### Calculated elastic constant C13, volume per atom, elastic constant C44 and longitudinal speed of sound for crystals of space group P3m1 that contain bismuth

Calculations with PET-MAD-S 1.6 in UPET provide the elastic constant C13, volume per atom, elastic constant C44 and longitudinal speed of sound of the 12 crystals of space group P3m1 that contain bismuth compiled below.

```
crystal        C13 (GPa)  volume per atom (Å³)  C44 (GPa)  longitudinal speed of sound (km/s)
ScAlBiN3           80.03                 11.96      100.6                               6.211
Al2BiAs            26.95                 27.41       25.3                               4.275
GaIn2BiP2          30.33                 27.60       24.7                               4.032
AlGa3Bi2As2        23.34                 27.32       25.9                               3.896
InCu2Pd2SnBi2      67.94                 20.57       38.7                               3.452
InCuPdBi           66.79                 20.45       40.0                               3.349
GaInBiP            33.54                 28.75       18.2                               3.325
GaInBi2            19.47                 35.27       14.3                               2.932
CdSiBi2            25.58                 34.59       10.6                               2.676
HgGeBi2            26.53                 35.93        7.4                               2.485
In3Au7Sn2Bi3       59.52                 24.51        7.9                               2.424
HgPbBi2            22.05                 39.95        3.3                               2.243
```

Crystals with a higher elastic constant C44 tend to have a smaller volume per atom. GaIn2BiP2 and In3Au7Sn2Bi3 depart from this tendency. GaIn2BiP2 has the higher elastic constant C44 (24.7 GPa against 7.9 GPa), yet its volume per atom (27.60 Å³) is larger than that of In3Au7Sn2Bi3 (24.51 Å³).